For 17 films that contain selenium, the ionisation energy and minimum direct gap were obtained from HSE06@PBE calculations carried out in GPAW, and the results are compiled below. Prior to these calculations, all structures were relaxed with PBEsol.

| crystal | crystal structure | film | ionisation energy (eV) | minimum direct gap (eV) |
|---|---|---|---|---|
| Mg3Se2S(100) | I-4m2 | 4.1 Å | 6.79 | 4.08 |
| AlAgSe2(110) | I-42d | 4.2 Å | 6.80 | 3.80 |
| CaSe(001) | rock salt | 8.8 Å | 5.33 | 3.34 |
| ZnSe(11-20) | wurtzite | 6.0 Å | 6.58 | 3.33 |
| MgCdSeS(11-20) | R3m | 8.3 Å | 6.67 | 3.02 |
| Zn3Te2Se(100) | Imm2 | 6.3 Å | 5.89 | 2.76 |
| ZnHgSeS(11-20) | R3m | 4.1 Å | 6.35 | 2.66 |
| Bi2SeO2(101) | I4/mmm | 7.4 Å | 5.30 | 2.60 |
| ZnCd2SeS2(010) | Imm2 | 6.1 Å | 6.15 | 2.58 |
| GaAgSeS(010) | Cc | 12.3 Å | 6.48 | 2.34 |
| ZnCd2Te2Se(11-20) | P3m1 | 8.8 Å | 5.83 | 2.16 |
| CdSe(110) | zinc blende | 10.8 Å | 6.21 | 2.01 |
| YHSe(11-20) | P-6m2 | 3.8 Å | 6.18 | 1.99 |
| Pb5SeS4(010) | Immm | 5.9 Å | 4.64 | 1.98 |
| TlBiTeSe(11-20) | R3m | 4.4 Å | 5.07 | 1.85 |
| SnPb2TeSe2(010) | Imm2 | 6.2 Å | 4.32 | 1.23 |
| GeSnTeSe(11-20) | R3m | 8.4 Å | 4.78 | 1.09 |

Crystals with a higher ionisation energy tend to show a larger minimum direct gap as well. One counterexample is found in GaAgSeS(010), whose ionisation energy is higher than that of CaSe(001) (6.48 eV against 5.33 eV) while its minimum direct gap is smaller (2.34 eV against 3.34 eV).

Averaged over the 5 crystals that contain tellurium, the minimum direct gap amounts to 1.82 eV. The average over the rest of the table is 2.81 eV. The upper end of the minimum direct gap range is occupied by Mg3Se2S(100) (4.08 eV) and the lower end by GeSnTeSe(11-20) (1.09 eV).